## Crystals of space group P6/mmm and their density and volume per atom

For 6 crystals of space group P6/mmm, the density and volume per atom were calculated with PBE, using VASP 6.6.1. The results are given in the following table. Unlike the other columns, the mean atomic mass was derived from the formula of each crystal rather than calculated.

<table>
<tr><th>crystal</th><th>density (g/cm³)</th><th>volume per atom (Å³)</th><th>mean atomic mass (u)</th></tr>
<tr><td>AlC</td><td>2.33</td><td>13.87</td><td>19.50</td></tr>
<tr><td>SnTe3</td><td>4.37</td><td>47.61</td><td>125.38</td></tr>
<tr><td>Sb3Se2</td><td>4.51</td><td>38.56</td><td>104.64</td></tr>
<tr><td>In2S</td><td>5.48</td><td>26.42</td><td>87.23</td></tr>
<tr><td>YTl4P</td><td>8.89</td><td>29.17</td><td>156.23</td></tr>
<tr><td>Ta2NbN3</td><td>11.21</td><td>12.27</td><td>82.80</td></tr>
</table>

On the whole, the volume per atom increased with the mean atomic mass, so that crystals with a higher mean atomic mass mostly had a larger volume per atom. A comparison of YTl4P and SnTe3 gave a contrary result: YTl4P had a higher mean atomic mass (156.23 u, against 125.38 u for SnTe3), but its volume per atom was smaller (29.17 Å³, against 47.61 Å³). Among these crystals, Ta2NbN3 had the smallest volume per atom (12.27 Å³) and SnTe3 the largest (47.61 Å³).